For 20 crystals that contain aluminium, the formation energy, elastic constant C11 and elastic constant C33 were calculated with SevenNet-0 using SevenNet, and the values are given below.

| crystal | structure | formation energy (eV/atom) | C11 (GPa) | C33 (GPa) |
|---|---|---|---|---|
| NaAlTe2 | P3m1 | -0.565 | 27.68 | 31 |
| Al2In2Sb2PN | P3m1 | -0.087 | 63.91 | 86 |
| AlGa2SbP2 | P3m1 | -0.338 | 98.75 | 115 |
| TaMnZnAl9 | P-6m2 | -0.114 | 129.02 | 95 |
| YAl4BN6 | P3m1 | -1.092 | 138.93 | 348 |
| LiMgAlF6 | P-31c | -3.396 | 139.98 | 130 |
| AlIn3C2O2 | P3m1 | -0.277 | 151.29 | 163 |
| Al4Ni3Cu | P4/mmm | -0.571 | 174.17 | 161 |
| LaScAl2O6 | P-3m1 | -3.150 | 196.76 | 273 |
| LaAlPbO4 | I4mm | -2.594 | 207.33 | 153 |
| Al4NiRhIr2 | P4mm | -0.914 | 213.04 | 214 |
| NaAlPt3 | P6/mmm | -0.625 | 219.50 | 235 |
| Zn2AlIn3O8 | R-3m | -1.775 | 224.89 | 240 |
| Al4NiAgRu2 | R-3m | -0.529 | 226.31 | 183 |
| Al6SbN5 | P3m1 | -1.097 | 248.32 | 123 |
| Al3NiRhIr | P3m1 | -0.917 | 253.41 | 248 |
| YScAl2O6 | P-3m1 | -3.266 | 260.22 | 287 |
| Al6Co2NiRu3 | P-3m1 | -0.688 | 278.98 | 308 |
| Ca2TaAlO6 | P4/mmm | -3.028 | 373.68 | 283 |
| AlB2 | P6/mmm | -0.072 | 390.73 | 318 |

A tendency is seen for the elastic constant C33 to rise with the elastic constant C11: a higher elastic constant C11 mostly goes with a higher elastic constant C33. This tendency is not followed by Al6SbN5 and YAl4BN6. Although Al6SbN5 has the higher elastic constant C11 (248.32 GPa, compared with 138.93 GPa for YAl4BN6), its elastic constant C33 of 123 GPa is lower than the 348 GPa of YAl4BN6.